**Calculated lattice parameter a and density of states near the Fermi level for crystals of space group P-3m1 that contain nitrogen**

Using the unnamed code with r2SCAN, we obtained the lattice parameter a and density of states near the Fermi level of 11 crystals of space group P-3m1 that contain nitrogen, listed in the table below.

```
crystal	a (Å)	DOS within 0.2 eV of the Fermi level (states/eV per atom)
Ti4Mo2CN	2.929	0.812
HfV2N3	3.049	0.737
CrMo3N4	2.817	0.565
WMoN2	2.842	0.427
Nb2N3	3.026	0.389
ZrMo3N4	2.901	0.372
Zr2RuN3	3.279	0.351
Zr2NbN3	3.208	0.348
HfTi2CN2	3.115	0.319
Hf2NbCN2	3.207	0.304
Hf2CN	3.186	0.269
```

At the top of the density of states near the Fermi level range stands Ti4Mo2CN with 0.812 states/eV per atom. At the bottom stands Hf2CN with 0.269 states/eV per atom. As the lattice parameter a grows, the density of states near the Fermi level tends to fall, though not in every case. HfV2N3 and ZrMo3N4 go against this tendency. HfV2N3 has the larger lattice parameter a (3.049 Å against 2.901 Å), yet its density of states near the Fermi level, 0.737 states/eV per atom, is higher than that of ZrMo3N4, 0.372 states/eV per atom. The 4 crystals that contain molybdenum have a mean density of states near the Fermi level of 0.544 states/eV per atom, the others one of 0.388 states/eV per atom.